Calculated maximum shift of a host atom and outward shift of the neighbours of palladium vacancies

Using UPET 0.3.1 at the PET-OMat-S level, we obtain the maximum shift of a host atom and outward shift of the neighbours for 10 palladium vacancies. The table below summarizes them.

| crystal | crystal structure | defect | max. shift of a host atom (Å) | mean outward shift of neighbours (Å) |
|---|---|---|---|---|
| CoPdO2 | R-3m | Pd vacancy, cell of 27 atoms | 0.024 | 0.01 |
| ScPd3 | Cu3Au type | Pd vacancy, cell of 31 atoms | 0.032 | −0.03 |
| Pd2Si | I4/mmm | Pd vacancy, +1.5% biaxial strain in the (001) plane, cell of 23 atoms | 0.040 | −0.03 |
| FePd | R-3m | Pd vacancy, cell of 31 atoms | 0.053 | −0.04 |
| PdPt | R-3m | Pd vacancy, cell of 31 atoms | 0.060 | −0.05 |
| FePd3 | Cu3Au type | Pd vacancy, cell of 31 atoms | 0.067 | −0.05 |
| LaPd5 | P6/mmm | Pd vacancy (6-fold site), cell of 35 atoms | 0.155 | −0.08 |
| FePdSi4 | R-3m | Pd vacancy, cell of 23 atoms | 0.158 | −0.06 |
| PdPt3Si4 | Pm | Pd vacancy, cell of 31 atoms | 0.231 | −0.10 |
| PdPtSi2 | P2_1/m | Pd vacancy, cell of 31 atoms | 0.252 | −0.10 |

A mean outward shift of the neighbours of −0.08 Å characterizes the 3 crystals that contain platinum, compared with −0.04 Å for the others. The maximum shift of a host atom and the outward shift of the neighbours largely run against each other: where the maximum shift of a host atom is larger, the outward shift of the neighbours is usually smaller. One exception concerns the Pd vacancy in FePdSi4 and the Pd vacancy in LaPd5: the Pd vacancy in FePdSi4 has the larger maximum shift of a host atom, 0.158 Å compared with 0.155 Å, but its outward shift of the neighbours, −0.06 Å, is larger than the −0.08 Å of the Pd vacancy in LaPd5.